**Films that contain tellurium: minimum direct gap and electron affinity**

The table lists the minimum direct gap and electron affinity of 6 films that contain tellurium, calculated with SCAN in VASP 6.6.1. Structural relaxation was carried out earlier with a separate method, r2SCAN.

| crystal | crystal structure | film | minimum direct gap (eV) | electron affinity (eV) |
|---|---|---|---|---|
| ZnHgTeSe(11-20) | P3m1 | 10.8 Å | 1.0 | 4.5 |
| Ag4TeSe(010) | Pc | 8.7 Å | 0.7 | 4.3 |
| Cs2TeI6(111) | Fm-3m | 6.7 Å | 2.0 | 4.1 |
| Cd2TeSe(11-20) | P3m1 | 6.7 Å | 2.0 | 3.8 |
| Cd2HgTe2Se(11-20) | P3m1 | 4.5 Å | 1.8 | 3.8 |
| MgTe(10-10) | wurtzite | 7.9 Å | 3.0 | 3.0 |

The largest minimum direct gap in the table belongs to MgTe(10-10), at 3.0 eV, and the smallest minimum direct gap to Ag4TeSe(010), at 0.7 eV. On the whole, the electron affinity and the minimum direct gap move in opposite directions, with a larger electron affinity mostly matching a smaller minimum direct gap. The tendency does not hold for Cs2TeI6(111) and Cd2HgTe2Se(11-20). Although Cs2TeI6(111) has a larger electron affinity, 4.1 eV compared with 3.8 eV, its minimum direct gap of 2.0 eV is larger than the 1.8 eV of Cd2HgTe2Se(11-20).